# Results for crystals that contain cobalt: elastic constant C12 and Young's modulus

Listed below are 11 crystals that contain cobalt with their elastic constant C12 and Young's modulus. All values were calculated with PET-OMat-S in UPET.

| crystal | C12 (GPa) | Young's modulus (GPa) |
|---|---|---|
| AlCo2Ag2As (P3m1) | 92 | 69 |
| CoCu5Sn6 (P-3m1) | 73 | 79 |
| Mn2CoPdSb2 (R3m) | 82 | 104 |
| Cd3CoAgRu3 (P4mm) | 83 | 118 |
| MnCoPt2 (P3m1) | 155 | 123 |
| CoPtSi4 (P4/mmm) | 83 | 127 |
| TiAl3Co (P3m1) | 98 | 136 |
| CoNi2Cu (I-4m2) | 160 | 203 |
| Ti2Co2SiGe (P-6) | 106 | 217 |
| TiNbCo6 (P4/mmm) | 160 | 263 |
| CoNiRu2 (P3m1) | 154 | 298 |

Where the Young's modulus is higher, the elastic constant C12 is mostly higher too. Against this tendency, CoNiRu2 has a higher Young's modulus than CoNi2Cu (298 GPa against 203 GPa) and still a lower elastic constant C12 (154 GPa against 160 GPa).